**Calculated volume per atom and density of crystals of four elements**

The table below lists the calculated volume per atom and density of 17 crystals of four elements, obtained with PBE in the unnamed code. Unlike the other columns, the mean atomic mass comes from the chemical formula, not from the calculations.

| crystal | structure | volume per atom (Å³) | density (g/cm³) | mean atomic mass (u) |
|---|---|---|---|---|
| Si4Ge3CO16 | C2 | 14.0 | 2.953 | 24.93 |
| HfTi4V2N7 | R3m | 9.7 | 7.002 | 40.71 |
| Mg2ZrSnS6 | R3 | 21.6 | 3.462 | 45.09 |
| TiNb2Mn3P6 | P-31m | 14.4 | 5.604 | 48.69 |
| NiPdSi4Ge2 | Pm | 16.9 | 5.207 | 52.84 |
| BaSr3Sn4O12 | P-42m | 13.9 | 6.354 | 53.35 |
| Al8Cu2AgAu | C222 | 16.4 | 5.452 | 53.98 |
| La2TiNiS6 | Fm-3m | 20.0 | 4.783 | 57.67 |
| In2BSbP2 | I4mm | 25.5 | 4.599 | 70.69 |
| Ni3PtSi2Ge2 | Pm | 13.8 | 8.613 | 71.57 |
| ZnCdSeS | P-4m2 | 24.7 | 4.860 | 72.21 |
| Al2Ga3Sb2As3 | R3m | 26.2 | 4.639 | 73.14 |
| LiZrNbAg | Pmm2 | 18.3 | 6.781 | 74.73 |
| La2FeCoSi2 | P-4m2 | 20.0 | 6.200 | 74.79 |
| Cs4TaBiCl12 | R-3m | 37.4 | 3.321 | 74.83 |
| SrIr2PbO6 | Pmn2_1 | 12.7 | 10.132 | 77.53 |
| ZrHf6TiN8 | Cm | 11.6 | 11.842 | 82.63 |

Next, set density against volume per atom. On the whole, the crystals with a higher density are those with a smaller volume per atom. ZnCdSeS runs against this trend. Its density is higher than that of Si4Ge3CO16 (4.860 g/cm³ against 2.953 g/cm³), yet its volume per atom is larger (24.7 Å³ against 14.0 Å³).

The heavier atoms of ZnCdSeS explain the result: their mean mass is 72.21 u, compared with 24.93 u for Si4Ge3CO16. Density being mean atomic mass over volume per atom, ZnCdSeS ends up denser although each atom takes up more room. The volume per atom ranges from 9.7 Å³ for HfTi4V2N7 up to 37.4 Å³ for Cs4TaBiCl12.